## Results for crystals of space group P3m1 that contain iridium: density of states near the Fermi level, c-axis product of resistivity and mean free path and lattice parameter a

Calculated with PBEsol in Quantum ESPRESSO, the density of states near the Fermi level, c-axis product of resistivity and mean free path and lattice parameter a of 8 crystals of space group P3m1 that contain iridium are collected in the table below.

```
crystal   DOS within 0.2 eV of the Fermi level (states/eV per atom)  c-axis product of resistivity and mean free path (×10⁻¹⁶ Ω m²)  a (Å)
Al3CuIr                                                        0.20                                                          27.248   4.17
Al2RhIr                                                        0.70                                                          21.825   2.81
Ag2RhIr                                                        0.90                                                          13.951   2.75
AlCuIrRu                                                       0.65                                                          11.834   2.73
Pt2RhIr                                                        1.44                                                           7.361   2.72
CuAgIrRu                                                       0.75                                                          13.640   2.70
CuPtIrRu                                                       1.00                                                           8.587   2.69
Cu2RhIr                                                        0.94                                                           8.636   2.65
```

With 27.248 ×10⁻¹⁶ Ω m², Al3CuIr has the largest c-axis product of resistivity and mean free path listed, while Pt2RhIr has the smallest at 7.361 ×10⁻¹⁶ Ω m². In most cases, the crystals whose c-axis product of resistivity and mean free path is larger have a lower density of states near the Fermi level.

Against the tendency, Ag2RhIr has a larger c-axis product of resistivity and mean free path than AlCuIrRu (13.951 ×10⁻¹⁶ Ω m² against 11.834 ×10⁻¹⁶ Ω m²) and still a density of states near the Fermi level that is higher, 0.90 states/eV per atom against 0.65 states/eV per atom. Averaged over the 3 crystals that contain aluminium, the c-axis product of resistivity and mean free path is 20.302 ×10⁻¹⁶ Ω m². For the rest it is 10.435 ×10⁻¹⁶ Ω m².